The table below lists the maximum gap near the Fermi level and distance to the site's neighbours of 9 point defects in crystals that contain aluminium, all calculated at the PBEsol level with GPAW 26.7.0.

| crystal | crystal structure | defect | max. gap near the Fermi level (eV) | mean distance to neighbours (Å) |
|---|---|---|---|---|
| AlGa5As6 | P3m1 | Si-doped, cell of 48 atoms | 0.35 | 2.4152 |
| AlAgS2 | P3m1 | 12.5% P | 0.98 | 2.4753 |
| Al4SbAs2P | R3m | Te-doped, cell of 32 atoms | 0.71 | 2.6904 |
| Al3Sb2As | P3m1 | 12.5% Ge | 0.45 | 2.4676 |
| AlN | rock salt | 12.5% C | 3.59 | 2.0437 |
| AlInAsP | P3m1 | 11.1% Se, +1% biaxial strain in the (0001) plane | 1.06 | 2.6334 |
| AlInAs2 | P-4m2 | 12.5% Sn | 0.49 | 2.6700 |
| Al2Ga2SbAs3 | P-4m2 | Ge-doped, cell of 32 atoms | 0.55 | 2.4843 |
| Al2In2AsP3 | Pm | Si-doped, cell of 32 atoms | 0.64 | 2.4777 |

- Within this table, the maximum gap near the Fermi level and the distance to the site's neighbours show no clear relation to one another.
- The extremes of distance to the site's neighbours are found in Te-doped Al4SbAs2P (2.6904 Å) and AlN with 12.5% C (2.0437 Å).
- Those crystals that contain phosphorus, 3 in number, average 2.6005 Å in distance to the site's neighbours, whereas the rest average 2.4260 Å.